## Calculated band gap, effective hole mass, density and mean nearest-neighbour distance of crystals that contain cadmium

For 12 crystals that contain cadmium, the band gap, effective hole mass, density and mean nearest-neighbour distance given below were obtained from r2SCAN calculations carried out in the unnamed plane-wave code.

```
crystal,structure,band gap (eV),hole mass (mₑ),density (g/cm³),mean nearest-neighbour distance (Å)
InCd2AgSe4,I-42m,0.67,0.22,5.6,2.6245
Cd5Te2SeS2,R3m,0.45,0.24,5.3,2.6262
ZnCd2Se3,Imm2,1.19,0.25,5.5,2.5221
ZnCd2Te3,Cmc2_1,1.37,0.26,5.7,2.7123
Cd2SiSnP4,I-4,1.58,0.32,4.4,2.3700
GaInCdSe4,I-4,1.66,0.35,5.3,2.4847
Zn2Cd2SeS3,R3m,1.62,0.37,4.7,2.4344
TiCdN2,P3m1,0.98,0.40,6.5,2.0901
Zn3CdS4,P3m1,2.09,0.55,4.3,2.3527
Zn5Cd2S7,R3m,1.96,0.61,4.4,2.3571
Zn2Cd2SiGeS8,C2/m,0.40,1.07,4.3,2.3804
Be3CdO4,I-42m,3.66,2.30,4.8,1.7357
```

A larger effective hole mass is, for most entries, accompanied by a smaller mean nearest-neighbour distance. Zn2Cd2SiGeS8 and TiCdN2 run counter to this tendency. With 1.07 mₑ, Zn2Cd2SiGeS8 has a larger effective hole mass than TiCdN2 with 0.40 mₑ, but a larger mean nearest-neighbour distance: 2.3804 Å compared with 2.0901 Å. With 2.7123 Å, ZnCd2Te3 has the largest mean nearest-neighbour distance of all entries, whereas the mean nearest-neighbour distance of Be3CdO4, 1.7357 Å, is the smallest.